Defect formation energy and density of states near the Fermi level for point defects in crystals that contain niobium

Below are 10 point defects in crystals that contain niobium with their defect formation energy and density of states near the Fermi level. All values come from PBE calculations run in VASP.

| crystal | crystal structure | defect | defect formation energy (eV) | DOS within 0.4 eV of the Fermi level (states/eV per atom) |
|---|---|---|---|---|
| TaNb3P4 | Pm | Ta vacancy, cell of 31 atoms | 2.11 | 0.61 |
| Nb2InC | P6_3/mmc | In vacancy, cell of 31 atoms | 2.01 | 0.48 |
| NbC | zinc blende | C interstitial, cell of 33 atoms | 1.72 | 0.44 |
| Nb4AsP3 | C2 | P vacancy (site 1 of 2), cell of 31 atoms | 4.28 | 0.41 |
| Nb2AlC | P6_3/mmc | Nb interstitial, cell of 33 atoms | 3.09 | 0.41 |
| TiTaNbC3 | P2/m | Nb-on-Ta antisite, cell of 24 atoms | 0.15 | 0.33 |
| NbV2N3 | P-6m2 | N interstitial, cell of 25 atoms | 4.61 | 0.31 |
| NbN | NiAs type | N interstitial, cell of 37 atoms | 4.17 | 0.24 |
| NbReSi4 | C2/m | Re-on-Nb antisite, cell of 36 atoms | 0.91 | 0.23 |
| TaNbN2 | Amm2 | Nb-on-Ta antisite, +3% biaxial strain in the (11-20) plane, cell of 32 atoms | -0.19 | 0.19 |

Knowing the defect formation energy of a crystal in this table says little about its density of states near the Fermi level. At the two ends of the density of states near the Fermi level range are the Ta vacancy in TaNb3P4, with 0.61 states/eV per atom, and the Nb-on-Ta antisite in TaNbN2, with 0.19 states/eV per atom.

Only neutral defects are considered. Their energies assume atoms are exchanged with the pure elements.